Calculated refractive index and minimum optical phonon frequency of crystals that contain gallium

Shown below are 8 crystals that contain gallium with their refractive index and minimum optical phonon frequency. All values were calculated with r2SCAN using the unnamed plane-wave code.

| crystal | structure | long-wavelength refractive index | min. optical phonon at Γ (cm⁻¹) |
|---|---|---|---|
| GaP | R-3m | 3.31 | 77.00 |
| Ga2InP3 | I-4m2 | 3.09 | 77.34 |
| LiGaSeS | I2_12_12_1 | 2.23 | 90.69 |
| Mg2GaCuSe4 | I-42m | 2.48 | 68.05 |
| Sc4AlGaN6 | C2/m | 2.87 | 42.14 |
| Sc3AlGaN5 | Imm2 | 2.83 | -82.56 |
| Ga6AsP5 | P3m1 | 3.08 | 47.82 |
| GaI3O9 | P6_3 | 1.96 | 70.05 |

The minimum optical phonon frequency does not follow the refractive index in any clear way for these crystals. With 2.87 and 2.83, Sc4AlGaN6 and Sc3AlGaN5 are nearly matched in refractive index. In minimum optical phonon frequency, however, they differ clearly: 42.14 cm⁻¹ for Sc4AlGaN6 and -82.56 cm⁻¹ for Sc3AlGaN5. When a phonon frequency in the table is negative, it is in fact imaginary, and the structure cannot be stable in the form shown.